The table below lists the density of states near the Fermi level and defect formation energy of 8 point defects in crystals that contain molybdenum. I calculated all values with PBE in ABINIT 10.8.3.

| crystal | crystal structure | defect | DOS within 0.4 eV of the Fermi level (states/eV per atom) | defect formation energy (eV) |
|---|---|---|---|---|
| Al10WMo | P312 | W-on-Al antisite (site 5 of 5), cell of 36 atoms | 0.26 | 1.28 |
| WMoSi4 | P4/mmm | Si-on-Mo antisite, cell of 24 atoms | 0.28 | 5.30 |
| MoC | WC type | Mo vacancy, cell of 35 atoms | 0.32 | 5.49 |
| NbWMoSi6 | I4mm | Si vacancy (next to 4 Mo, 5 Si and 1 W), cell of 35 atoms | 0.34 | 2.95 |
| Mo3PC2 | R32 | C vacancy, cell of 23 atoms | 0.46 | 1.73 |
| AlMo3 | Pm-3n | Al vacancy, cell of 31 atoms | 0.48 | 3.69 |
| TaWMo2P4 | Cm | P vacancy (next to 3 Mo, 1 Ta and 2 W), cell of 23 atoms | 0.54 | 3.18 |
| AlCoMo2 | F-43m | Mo vacancy (next to 4 Co and 4 Mo), cell of 31 atoms | 1.00 | 1.96 |

As far as this table goes, the defect formation energy does not follow the density of states near the Fermi level in any recognisable way. Of all the crystals here, the Mo vacancy in AlCoMo2 has the highest density of states near the Fermi level (1.00 states/eV per atom), while the W-on-Al antisite in Al10WMo has the lowest (0.26 states/eV per atom). The mean density of states near the Fermi level is 0.36 states/eV per atom for the 4 crystals that contain tungsten and 0.56 states/eV per atom for all other crystals here.